### Minimum direct gap, ionisation energy and surface energy for a set of films with (11-20) faces

This table gives the minimum direct gap, ionisation energy and surface energy of 10 films with (11-20) faces. The figures were calculated, using PBEsol within CP2K.

| crystal | crystal structure | film | minimum direct gap (eV) | ionisation energy (eV) | surface energy (J/m²) |
|---|---|---|---|---|---|
| HfSiC2(11-20) | P6_3mc | 5.0 Å | 0.17 | 3.82 | 2.1 |
| GaIn2SbAs2(11-20) | P3m1 | 6.5 Å | 0.48 | 4.83 | 0.5 |
| GeTe(11-20) | R3m | 12.5 Å | 0.67 | 4.76 | 0.3 |
| Cd2Pb3Te2S3(11-20) | R3m | 8.4 Å | 1.01 | 4.76 | 0.3 |
| ZnCdO2(11-20) | P3m1 | 5.1 Å | 1.13 | 5.87 | 0.8 |
| Pb2TeSe(11-20) | R-3m | 4.4 Å | 1.25 | 4.58 | 0.3 |
| MgAlInO4(11-20) | R3m | 8.2 Å | 1.86 | 5.74 | 1.3 |
| CdSe(11-20) | wurtzite | 4.3 Å | 2.18 | 5.86 | 0.3 |
| MgGeO3(11-20) | R-3 | 7.4 Å | 2.56 | 7.25 | 1.5 |
| SrCdF4(11-20) | R-3m | 7.9 Å | 4.26 | 6.65 | 0.5 |

The surface energy and the ionisation energy show no obvious connection across these crystals. Of the crystals in the table, 3 contain tellurium. Their surface energy averages 0.3 J/m², against 1.0 J/m² for the others.